### Formation energy, band gap and effective hole mass of crystals of space group Ima2: Calculated Values

The formation energy, band gap and effective hole mass of 9 crystals of space group Ima2 were computed in GPAW at the PBEsol level and are listed here.

| crystal | formation energy (eV/atom) | band gap (eV) | hole mass (mₑ) |
|---|---|---|---|
| Al3InSbAs3 | -0.277 | 0.6 | 0.2 |
| Al2AsP | -0.497 | 1.1 | 0.3 |
| TlHClF | -1.278 | 2.6 | 1.0 |
| Na3AlSiSe | -0.388 | 0.7 | 0.9 |
| Cs2SiAsP | -0.503 | 1.1 | 0.7 |
| Na3AlGeSe | -0.451 | 0.4 | 1.1 |
| Al3GaSbAs3 | -0.303 | 0.5 | 0.2 |
| Al2SbAs | -0.244 | 0.5 | 0.2 |
| Na3AlSeC | -0.149 | 0.5 | 1.6 |

TlHClF has the largest band gap, 2.6 eV, while Na3AlGeSe has the smallest, 0.4 eV. In most pairs, the crystal with the larger band gap has the lower formation energy. Compare Al3InSbAs3 with Na3AlGeSe: the band gap is 0.6 eV against 0.4 eV, while the formation energy is -0.277 eV/atom against -0.451 eV/atom, so Al3InSbAs3 has the higher formation energy despite the larger band gap.